**Calculated maximum zone-centre phonon frequency without LO shift and extinction coefficient at 589 nm of crystals that contain cadmium**

Calculated values of maximum zone-centre phonon frequency without LO shift and extinction coefficient at 589 nm are given below for 12 crystals that contain cadmium. All calculations used PBEsol and were run in VASP.

| crystal | max. phonon at Γ, no LO shift (cm⁻¹) | extinction coefficient at 589 nm |
|---|---|---|
| CdGeP2 (I-42d) | 376.99 | 1.6 |
| CsCd4AsN2 (P4/mmm) | 322.94 | 1.3 |
| Cd3Te2Se (I4/mmm) | 134.41 | 0.9 |
| CdCu2SnSe4 (I-42m) | 224.69 | 0.8 |
| CdO (rock salt) | 258.63 | 0.6 |
| Ba3CdO4 (Amm2) | 398.53 | 0.3 |
| Zn3Cd2TeS4 (R3m) | 328.81 | 0.2 |
| CdCN2 (R-3m) | 2042.12 | 0.0 |
| RbCdF3 (cubic perovskite) | 418.30 | 0.0 |
| KCdF3 (cubic perovskite) | 437.48 | 0.0 |
| NaCdF3 (cubic perovskite) | 461.70 | 0.0 |
| CsCdF3 (cubic perovskite) | 381.36 | 0.0 |

The data suggest that the extinction coefficient at 589 nm is generally lower for crystals with a higher maximum zone-centre phonon frequency without LO shift. CdGeP2 and CdCu2SnSe4 are an exception: the maximum zone-centre phonon frequency without LO shift of CdGeP2 is higher (376.99 cm⁻¹ against 224.69 cm⁻¹), but its extinction coefficient at 589 nm of 1.6 is higher than that of CdCu2SnSe4 (0.8).